**Substitution energy and distance to the site's neighbours of nickel-doped crystals: calculated values**

Below are calculated values of substitution energy and distance to the site's neighbours for 12 nickel-doped crystals. All calculations used MACE-MPA-0 in MACE 0.3.16.

```
crystal   crystal structure                      defect  substitution energy (eV)  mean distance to neighbours (Å)
AlN             zinc blende  Ni-doped, cell of 54 atoms                     5.216                             2.07
Ca4BiAs                I4mm  Ni-doped, cell of 30 atoms                     3.173                             3.16
ZnTe               wurtzite  Ni-doped, cell of 36 atoms                     1.371                             2.55
Al4RhIr              P4/mmm  Ni-doped, cell of 24 atoms                     0.902                             2.56
Al4RhRu3              Im-3m  Ni-doped, cell of 32 atoms                     0.736                             2.60
Pt2Si3             P6_3/mmc  Ni-doped, cell of 40 atoms                     0.389                             2.43
AuPt                   R-3m  Ni-doped, cell of 32 atoms                     0.248                             2.83
FeCo2Si             Heusler  Ni-doped, cell of 32 atoms                     0.224                             2.45
ZrTiSi4                Amm2  Ni-doped, cell of 30 atoms                     0.129                             2.64
CuAsS                  Pnma  Ni-doped, cell of 24 atoms                     0.126                             2.23
TiAlGa                I-4m2  Ni-doped, cell of 24 atoms                    −0.159                             2.75
Ga2Cu                P4/mmm  Ni-doped, cell of 24 atoms                    −0.679                             2.66
```

Of all entries, Ni-doped Ca4BiAs has the largest distance to the site's neighbours (3.16 Å). The smallest belongs to Ni-doped AlN (2.07 Å). The substitution energy does not follow the distance to the site's neighbours in any clear way here. Defect energies are for neutral defects, with atoms exchanged with the pure elements.